Take 14 crystals that contain tungsten. Their densities were worked out with PBE in the unnamed code, and that is what the table shows. We didn't calculate the mean atomic mass. You can read it off the chemical formula.

| crystal | density (g/cm³) | mean atomic mass (u) |
|---|---|---|
| W3I (Cu3Au type) | 15.74 | 169.60 |
| YW3 (Cu3Au type) | 14.21 | 160.11 |
| CsW (zinc blende) | 8.40 | 158.38 |
| WTe (Fd-3m) | 12.88 | 155.72 |
| WSb (P2_13) | 13.37 | 152.80 |
| AgW (Fd-3m) | 14.36 | 145.86 |
| W3Se2 (P-3m1) | 13.18 | 141.89 |
| Rb3W (Cu3Au type) | 3.88 | 110.06 |
| WCl (P4/mmm) | 9.89 | 109.65 |
| W2Br2F (P6/mmm) | 5.77 | 109.30 |
| WSe3 (P4/mmm) | 7.18 | 105.19 |
| Ti2W (P-6m2) | 9.22 | 93.19 |
| WS3 (P4/mmm) | 7.96 | 70.00 |
| WSi4B (P6/mmm) | 6.40 | 51.16 |

Of all the crystals here, the density is highest for W3I (15.74 g/cm³) and lowest for Rb3W (3.88 g/cm³). Looking across the table, a higher mean atomic mass tends to come with a higher density. An exception is CsW: its mean atomic mass is higher than that of W3Se2 (158.38 u against 141.89 u), yet its density is lower (8.40 g/cm³ against 13.18 g/cm³). You might expect the heavier atoms of CsW to make it the denser of the two, but each atom there occupies 31.3 Å³, compared with 17.9 Å³ in W3Se2, and that is why CsW comes out less dense. Likewise, if you compare Rb3W with Ti2W, you find that the mean atomic mass of Rb3W is higher, at 110.06 u versus 93.19 u, but the density of Rb3W (3.88 g/cm³) is lower than that of Ti2W (9.22 g/cm³). So Rb3W has the heavier atoms and still the lower density, because its atoms take up more room, 47.2 Å³ each compared with 16.8 Å³ in Ti2W. With mean atomic masses of 110.06 u and 109.65 u, Rb3W and WCl are practically level, while their densities, 3.88 g/cm³ and 9.89 g/cm³, differ clearly.

With PBE, volumes usually come out slightly larger than measured, which makes the densities slightly too low.